The mean nearest-neighbour distance and density of crystals that contain zirconium compared

The table below lists the mean nearest-neighbour distance and density of 17 crystals that contain zirconium, all calculated with PBE in VASP.

```json
[
  {"crystal": "ZrSi2", "structure": "Cmcm", "mean nearest-neighbour distance (Å)": 2.58, "density (g/cm³)": 4.9},
  {"crystal": "ZrSi4Ge4C", "structure": "R3m", "mean nearest-neighbour distance (Å)": 2.28, "density (g/cm³)": 4.2},
  {"crystal": "La2Zr2O7", "structure": "Fd-3m", "mean nearest-neighbour distance (Å)": 2.18, "density (g/cm³)": 5.9},
  {"crystal": "Zr2W3N5", "structure": "R-3m", "mean nearest-neighbour distance (Å)": 2.19, "density (g/cm³)": 12.2},
  {"crystal": "BaNaZrBiO6", "structure": "P4_2/mmc", "mean nearest-neighbour distance (Å)": 2.27, "density (g/cm³)": 6.2},
  {"crystal": "Zr2HfTiSe8", "structure": "P-42m", "mean nearest-neighbour distance (Å)": 2.60, "density (g/cm³)": 6.1},
  {"crystal": "ZrNb2H4", "structure": "I4_1/a", "mean nearest-neighbour distance (Å)": 1.99, "density (g/cm³)": 6.8},
  {"crystal": "Zr3HfNi7Ge6", "structure": "R-3m", "mean nearest-neighbour distance (Å)": 2.55, "density (g/cm³)": 8.6},
  {"crystal": "ZrHfSe4", "structure": "Pc", "mean nearest-neighbour distance (Å)": 2.66, "density (g/cm³)": 6.9},
  {"crystal": "ScZr3Al12", "structure": "P4mm", "mean nearest-neighbour distance (Å)": 2.85, "density (g/cm³)": 3.8},
  {"crystal": "ZrNbSi2O8", "structure": "I-4m2", "mean nearest-neighbour distance (Å)": 1.72, "density (g/cm³)": 4.6},
  {"crystal": "Zr3Hf2O10", "structure": "C2/m", "mean nearest-neighbour distance (Å)": 2.20, "density (g/cm³)": 7.9},
  {"crystal": "Zr2Ge2PI", "structure": "P4mm", "mean nearest-neighbour distance (Å)": 2.75, "density (g/cm³)": 6.4},
  {"crystal": "Zr3Hf3SiN7", "structure": "I4mm", "mean nearest-neighbour distance (Å)": 2.18, "density (g/cm³)": 9.5},
  {"crystal": "ZrV", "structure": "CsCl type", "mean nearest-neighbour distance (Å)": 2.90, "density (g/cm³)": 6.3},
  {"crystal": "ZrHfGe2O8", "structure": "P2", "mean nearest-neighbour distance (Å)": 1.93, "density (g/cm³)": 6.0},
  {"crystal": "ZrTi3O8", "structure": "I-42m", "mean nearest-neighbour distance (Å)": 1.91, "density (g/cm³)": 4.8}
]
```

The mean nearest-neighbour distance ranges from 1.72 Å for ZrNbSi2O8 up to 2.90 Å for ZrV. If we compare the density with the mean nearest-neighbour distance, no clear pattern emerges from these crystals.

With PBE, volumes tend to come out slightly larger than measured, and densities accordingly slightly too low.